### Memo on band gap, electron affinity and ionisation energy of sheets that contain selenium

The band gap, electron affinity and ionisation energy of 8 sheets that contain selenium are tabulated below. I obtained them from calculations with LAK, carried out in VASP. The geometries come from an earlier relaxation with r2SCAN+D3(BJ).

```
crystal	form	band gap (eV)	electron affinity (eV)	ionisation energy (eV)
GaSe	parallel, Se over Ga	2.4	3.38	5.8
W2TeSe3	2 layers	1.4	3.86	5.3
Sb4Te5Se	2 layers	0.6	4.10	4.7
Sb2Te2Se	single layer	0.9	4.12	5.0
ZrHf4Se10	2 layers	1.0	4.93	5.9
Sn2Se3S	single layer	1.4	5.02	6.4
ZrPtSn2Se8	2 layers	0.9	5.27	6.1
ZrSn3Se8	2 layers	0.9	5.58	6.4
```

Averaged over the 3 crystals that contain tellurium, the ionisation energy is 5.0 eV, against 6.1 eV for the rest. In general, a larger electron affinity goes with a higher ionisation energy in this set, with some exceptions. I find that Sb4Te5Se and GaSe break the tendency. Sb4Te5Se has the larger electron affinity (4.10 eV to 3.38 eV), while its ionisation energy, 4.7 eV, is lower than that of GaSe, 5.8 eV.